### Worked example: maximum zone-centre phonon frequency without LO shift, density, lattice parameter a and minimum optical phonon frequency of crystals of space group P3m1 that contain nitrogen

The maximum zone-centre phonon frequency without LO shift, density, lattice parameter a and minimum optical phonon frequency of 6 crystals of space group P3m1 that contain nitrogen appear in the table that follows. They come from calculations with r2SCAN, carried out in VASP.

| crystal | max. phonon at Γ, no LO shift (cm⁻¹) | density (g/cm³) | a (Å) | min. optical phonon at Γ (cm⁻¹) |
|---|---|---|---|---|
| In3BN4 | 1175.04 | 6.405 | 3.3564 | -321.6 |
| CdSiSbN | 881.53 | 5.404 | 3.8810 | 69.8 |
| ScIn2BN4 | 1150.67 | 5.401 | 3.3619 | -362.2 |
| InB3N4 | 1239.00 | 5.285 | 2.7790 | 119.5 |
| Al3InN4 | 836.12 | 4.497 | 3.2030 | 99.2 |
| GaBPN | 869.57 | 4.412 | 3.1901 | 173.8 |

Crystals with a higher minimum optical phonon frequency tend, on the whole, to have a smaller lattice parameter a. Compare CdSiSbN with In3BN4. The minimum optical phonon frequency of CdSiSbN is higher (69.8 cm⁻¹ against -321.6 cm⁻¹), while its lattice parameter a is larger (3.8810 Å against 3.3564 Å).

Where a phonon frequency is listed as negative, it is in fact imaginary. Such a mode indicates that this form of the structure is unstable.